The table below lists the elastic constant C11, transverse speed of sound and elastic constant C44 of 10 crystals of space group R-3m, as calculated with MACE-MPA-0 in MACE 0.3.16.

| crystal | C11 (GPa) | transverse speed of sound (km/s) | C44 (GPa) |
|---|---|---|---|
| FeAu4 | 153.0 | 1.0 | 19.26 |
| AlInBi2 | 59.3 | 1.2 | 25.31 |
| Ni2SeS | 176.3 | 2.5 | 53.36 |
| TiTaAl3Co3 | 252.8 | 2.9 | 51.60 |
| Y2AlGa2N5 | 289.2 | 3.3 | 73.08 |
| NbGeO4 | 334.1 | 3.6 | 125.79 |
| ScAl3Cd2O8 | 252.1 | 3.6 | 54.62 |
| Ge3Sn3N8 | 320.7 | 3.8 | 94.84 |
| Zr2V3N5 | 355.2 | 4.0 | 123.70 |
| Mg4Zn3O7 | 290.6 | 4.0 | 64.00 |

Averaged over the 3 crystals that contain oxygen, the transverse speed of sound is 3.7 km/s. For the others, the average is 2.7 km/s. A tendency is apparent: where the transverse speed of sound is higher, the elastic constant C11 is usually higher as well. The tendency is not followed by Mg4Zn3O7 and NbGeO4. Here Mg4Zn3O7 has the higher transverse speed of sound, 4.0 km/s compared with 3.6 km/s, while its elastic constant C11 of 290.6 GPa is lower than the value of 334.1 GPa for NbGeO4.